## Minimum direct gap, ionisation energy and electron affinity for a set of films that contain aluminium

Listed: minimum direct gap, ionisation energy and electron affinity of 9 films that contain aluminium, computed with PBE+D3(BJ) in CP2K 2026.2. The geometries used here come from an earlier relaxation with LDA.

\begin{tabular}{lrrrrr}
\hline
crystal & crystal structure & film & minimum direct gap (eV) & ionisation energy (eV) & electron affinity (eV) \\
\hline
Al3GaSbAs3(010) & Cm & 8.1 Å & 1.3 & 5.14 & 4.2 \\
La2AlGaO6(11-20) & R-3 & 8.1 Å & 3.4 & 6.20 & 2.9 \\
Al3InO6(0001) & – & 9 Å, In at the surface & 2.0 & 4.32 & 2.3 \\
Al3GaO6(0001) & – & 9 Å, Ga at the surface & 4.0 & 6.23 & 2.2 \\
Al4C3(11-20) & R-3m & 5.0 Å & 0.4 & 4.50 & 4.3 \\
Al2O3(0001) & – & 9 Å, Al at the surface & 5.0 & 6.35 & 1.4 \\
LuAl3O6(0001) & – & 9 Å, Lu at the surface & 1.2 & 1.80 & 0.6 \\
AlN(110) & zinc blende & 13.8 Å & 2.8 & 5.51 & 2.8 \\
GaAlAs2(010) & Cm & 4.0 Å & 2.0 & 5.48 & 3.6 \\
\hline
\end{tabular}

The largest minimum direct gap is found for Al2O3(0001) (5.0 eV), the smallest for Al4C3(11-20) (0.4 eV). A higher ionisation energy mostly goes with a larger minimum direct gap here.

The trend is not followed by Al3GaSbAs3(010) and Al3InO6(0001). The ionisation energy of Al3GaSbAs3(010) is higher (5.14 eV, against 4.32 eV for Al3InO6(0001)), while the minimum direct gap of Al3GaSbAs3(010), at 1.3 eV, is smaller than the 2.0 eV of Al3InO6(0001). The mean minimum direct gap is 3.1 eV for the 5 crystals that contain oxygen and 1.6 eV for all others.